Calculated maximum gap near the Fermi level and defect formation energy of point defects in crystals that contain tin

For 13 point defects in crystals that contain tin, the maximum gap near the Fermi level and defect formation energy were calculated with PBE, using the unnamed code. The results are collected in the following table.

```
crystal,crystal structure,defect,max. gap near the Fermi level (eV),defect formation energy (eV)
Si3Ge2SnN8,Pm,"Si-on-Ge antisite (site 1 of 2), cell of 42 atoms",2.38,-2.50
ZnSn2O3,–,"Sn-on-Zn antisite, sheet, cell of 36 atoms",2.44,-0.10
Si7Ge4Sn,Cm,"Sn-on-Si antisite (site 7 of 7), cell of 24 atoms",0.24,0.37
Na2CoSnO4,C2/m,"Co vacancy, cell of 31 atoms",0.38,0.52
SiGe2Sn3N8,Pm,"Sn-on-Ge antisite (site 1 of 2), cell of 28 atoms",0.92,0.62
Zr2Sn2SeS7,Cm,"S vacancy (site 3 of 5), cell of 23 atoms",0.51,0.90
PtSn2Se3S3,–,"S vacancy (site 1 of 3), sheet, cell of 26 atoms",0.27,1.64
SnPS3,Pc,"S-on-P antisite (site 2 of 2), cell of 40 atoms",1.22,2.74
Si4SnC5,I-4m2,"Si-on-C antisite (site 3 of 3), cell of 50 atoms",0.58,2.87
Cd2SnO4,Pbam,"Cd vacancy, cell of 27 atoms",0.46,4.30
HfZn2SnO6,R3,"Zn vacancy (site 2 of 2), cell of 39 atoms",2.59,5.13
SnO2,P4_2/nmc,"Sn interstitial, cell of 25 atoms",0.24,7.74
Ge5SnN8,Pm,"Ge vacancy (site 1 of 5), cell of 27 atoms",0.61,8.49
```

No clear relation between the maximum gap near the Fermi level and the defect formation energy appeared in this table. Each defect was neutral, and its energy was taken relative to the pure elements with which atoms were exchanged.